### Results table: band gap and mean nearest-neighbour distance of crystals that contain zinc

The table below lists the band gap and mean nearest-neighbour distance of 14 crystals that contain zinc, calculated with PBE in CP2K 2026.2.

| crystal | structure | band gap (eV) | mean nearest-neighbour distance (Å) |
|---|---|---|---|
| CaZnF4 | Cmmm | 4.9 | 2.098 |
| HfZn2GeO6 | R3 | 2.8 | 1.962 |
| MgZnO2 | P-4m2 | 1.7 | 2.008 |
| MgZn4O5 | I-4 | 1.1 | 2.005 |
| Zn3Te2S | I-4m2 | 0.9 | 2.549 |
| ZnAl2SnN4 | Pm | 0.8 | 1.937 |
| ZrZnCu2Se4 | I-42m | 0.7 | 2.479 |
| ZnCdHg4Te6 | C2 | 0.6 | 2.748 |
| Zn3Cd4Se7 | Imm2 | 0.6 | 2.565 |
| LaZn2Pt3 | Cmmm | 0.0 | 2.738 |
| Zn4Cu2AuRh | Pmmm | 0.0 | 2.647 |
| Zn2Pb2Te3Se | Pmmm | 0.0 | 3.014 |
| Zn3WS6 | Fm-3m | 0.0 | 2.548 |
| Zn3AsP | Cmme | 0.0 | 2.496 |

By and large, mean nearest-neighbour distance decreases as band gap increases across these crystals. One exception: CaZnF4 has the larger band gap (4.9 eV against 0.8 eV for ZnAl2SnN4), yet its mean nearest-neighbour distance (2.098 Å) is larger than that of ZnAl2SnN4 (1.937 Å). Comparing ZnCdHg4Te6 with Zn3WS6 gives another exception. The band gap is larger for ZnCdHg4Te6 (0.6 eV, compared with 0.0 eV for Zn3WS6), yet the mean nearest-neighbour distance of ZnCdHg4Te6 is larger (2.748 Å, compared with 2.548 Å for Zn3WS6). At the top of the mean nearest-neighbour distance range sits Zn2Pb2Te3Se with 3.014 Å. At the bottom is ZnAl2SnN4 with 1.937 Å.